## Table of minimum direct gap, density and volume per atom for crystals of three elements

Calculations with optB86b-vdW in VASP gave the minimum direct gap, density and volume per atom of the 20 crystals of three elements shown below.

\begin{tabular}{lrrrr}
\hline
crystal & structure & minimum direct gap (eV) & density (g/cm³) & volume per atom (Å³) \\
\hline
ZnPbTe2 & P3m1 & 1.252 & 6.032 & 36.32 \\
Ba2AuSb & Heusler & 0.931 & 7.232 & 34.06 \\
Pb3Se2S & P-3m1 & 0.359 & 7.953 & 28.24 \\
Ca2AuSb & Heusler & 0.262 & 6.425 & 25.77 \\
ZrSeS & P3m1 & 0.648 & 4.638 & 24.14 \\
AlInP2 & R3m & 1.480 & 3.651 & 23.16 \\
MgGeP2 & P-4m2 & 0.220 & 2.950 & 22.36 \\
W2Se3S & P3m1 & 1.265 & 8.859 & 19.89 \\
Mo2Se3S & P3m1 & 1.159 & 6.444 & 19.79 \\
La2SO2 & P-3m1 & 3.165 & 5.802 & 19.57 \\
MoSeS & P-3m1 & 1.551 & 5.966 & 19.20 \\
WMoS4 & P-3m1 & 1.501 & 6.299 & 17.93 \\
YHSe & P-6m2 & 1.953 & 5.697 & 16.41 \\
B3SbAs2 & P3m1 & 1.448 & 5.474 & 15.37 \\
SrCu2O2 & I4\_1/amd & 1.865 & 5.599 & 14.63 \\
BaMg2O3 & Immm & 3.424 & 4.888 & 13.25 \\
InAlN2 & P3m1 & 0.917 & 5.393 & 13.07 \\
Li2CN2 & I4/mmm & 3.616 & 1.529 & 11.71 \\
AlBN2 & P-6m2 & 2.306 & 2.459 & 11.11 \\
ZrTiO4 & P-4m2 & 2.401 & 5.310 & 10.58 \\
\hline
\end{tabular}

Crystals with a larger minimum direct gap tend to have a smaller volume per atom. La2SO2 and InAlN2 depart from this. La2SO2 has the larger minimum direct gap (3.165 eV against 0.917 eV), yet its volume per atom is larger (19.57 Å³ against 13.07 Å³).